We report the band gaps of 16 crystals of space group P6_3/mmc, calculated at the r2SCAN+rVV10 level with the unnamed code. The mean atomic mass is not a calculated result but follows from the formula.

\begin{tabular}{lrr}
\hline
crystal & mean atomic mass (u) & band gap (eV) \\
\hline
WS2 & 83 & 1.1 \\
MoS2 & 53 & 1.0 \\
Si & 28 & 0.6 \\
BN & 12 & 4.7 \\
LaBr2 & 100 & 0.8 \\
MoTe2 & 117 & 0.9 \\
Be3N2 & 11 & 4.0 \\
CaO & 28 & 3.6 \\
LaF3 & 49 & 6.8 \\
AlN & 20 & 4.0 \\
Ag & 108 & 0.0 \\
Ge & 73 & 0.3 \\
Li2O2 & 11 & 2.4 \\
Hf2S & 130 & 0.0 \\
Ni & 59 & 0.0 \\
MgO & 20 & 4.0 \\
\hline
\end{tabular}

A mean band gap of 4.2 eV is found for the 3 crystals that contain nitrogen. The remaining crystals average 1.7 eV. In general, mean atomic mass falls as band gap rises in this set. An exception is LaF3, whose band gap of 6.8 eV exceeds that of Li2O2 (2.4 eV), yet whose mean atomic mass (49 u) is higher than that of Li2O2 (11 u).